# Exercise: formation energy and mean nearest-neighbour distance for a set of crystals that contain copper

Using the unnamed code with PBEsol, the formation energy and mean nearest-neighbour distance were calculated for each of 10 crystals that contain copper, and the table records the results.

```
crystal     structure  formation energy (eV/atom)  mean nearest-neighbour distance (Å)
Lu2CuO4        I4/mmm                      −2.690                               2.0630
Ca2CuCl2O2     I4/mmm                      −2.133                               2.3043
Al3Cu2Rh       P4/mmm                      −0.501                               2.5645
Cu2O            Pn-3m                      −0.381                               1.8284
Cu2O            Fd-3m                      −0.153                               1.8073
CuSiP2          I-42d                      −0.144                               2.2419
NiCu9Pt2         Cmmm                      −0.075                               2.5161
NiCuAgSn       P2_1/m                      −0.032                               2.5741
Cu3Sn            Pmmn                      −0.018                               2.5950
Cu3Ag3Sn2      P2_1/m                       0.006                               2.6577
```

The table showed a tendency for the formation energy to be higher in crystals whose mean nearest-neighbour distance was larger. One exception was Ca2CuCl2O2. Its mean nearest-neighbour distance of 2.3043 Å was larger than the 1.8073 Å of Cu2O (Fd-3m), but its formation energy of −2.133 eV/atom was lower than the −0.153 eV/atom of Cu2O (Fd-3m). In this set, the mean nearest-neighbour distance ranged from 1.8073 Å for Cu2O (Fd-3m) to 2.6577 Å for Cu3Ag3Sn2.